**Longitudinal speed of sound and volume per atom for a set of crystals that contain nickel**

Collected here are the longitudinal speed of sound and volume per atom of 13 crystals that contain nickel, as obtained from EAM calculations in LAMMPS 22 Jul 2025.

```
crystal	structure	longitudinal speed of sound (km/s)	volume per atom (Å³)
CoNi5CuPt	I2_12_12_1	5.05	11.25
CoNiPt2	R-3m	4.30	12.79
Fe2Ni2PdPt3	Pmm2	4.31	12.79
Ni12PdPt2	C2/m	4.85	11.70
CoNi2Cu	P2/m	5.50	11.17
CoNi2Pt	C2/m	4.64	11.62
Fe2Ni9Pd	Cmmm	5.27	11.39
Fe2Co2Ni3Pd	Pmm2	4.98	11.74
Fe2CoNi	P4/mmm	4.91	11.45
TaCo3Ni3Mo	Pm	4.24	12.10
NiAg3	Cmmm	4.14	15.86
NiAg3	P4/mmm	3.99	15.88
Ni2PdPt2	Imm2	4.26	13.30
```

At one end of the range lies NiAg3 (P4/mmm), with a volume per atom of 15.88 Å³. At the other lies CoNi2Cu, with 11.17 Å³. Where the longitudinal speed of sound is higher, the volume per atom is mostly smaller. Compared with CoNi2Pt, Fe2Co2Ni3Pd has the higher longitudinal speed of sound (4.98 km/s against 4.64 km/s). Even so, its volume per atom is larger: 11.74 Å³ against 11.62 Å³. A mean volume per atom of 11.73 Å³ is found for the 7 crystals that contain cobalt, compared with 13.49 Å³ for the others.